Calculated mean nearest-neighbour distance, formation energy, effective electron mass and effective hole mass for crystals that contain phosphorus

I used VASP with MS0 to calculate the mean nearest-neighbour distance, formation energy, effective electron mass and effective hole mass of the 6 crystals that contain phosphorus in this table.

| crystal | mean nearest-neighbour distance (Å) | formation energy (eV/atom) | electron mass (mₑ) | hole mass (mₑ) |
|---|---|---|---|---|
| B3SbAsP (Imm2) | 2.0687 | −0.01 | 0.351 | 0.26 |
| AlB2SbP2 (P3m1) | 2.1266 | −0.10 | 0.359 | 0.31 |
| Ga3SbAsP (Imm2) | 2.4683 | −0.26 | 0.051 | 0.11 |
| In3AsP2 (Imm2) | 2.5758 | −0.25 | 0.046 | 0.12 |
| GaB2SbP2 (P3m1) | 2.1163 | 0.00 | 0.326 | 0.26 |
| In7As3P4 (R3m) | 2.5849 | −0.25 | 0.034 | 0.09 |

Sorting by effective hole mass roughly sorts by effective electron mass too, since larger effective hole masses tend to come with larger effective electron masses. I note In3AsP2 against Ga3SbAsP as an exception: the effective hole mass is 0.12 mₑ vs. 0.11 mₑ, so the effective hole mass of In3AsP2 is larger, while its effective electron mass, 0.046 mₑ, is smaller than the 0.051 mₑ I get for Ga3SbAsP. I split the table: the 3 crystals that contain boron average 0.345 mₑ in effective electron mass, the remaining ones 0.044 mₑ.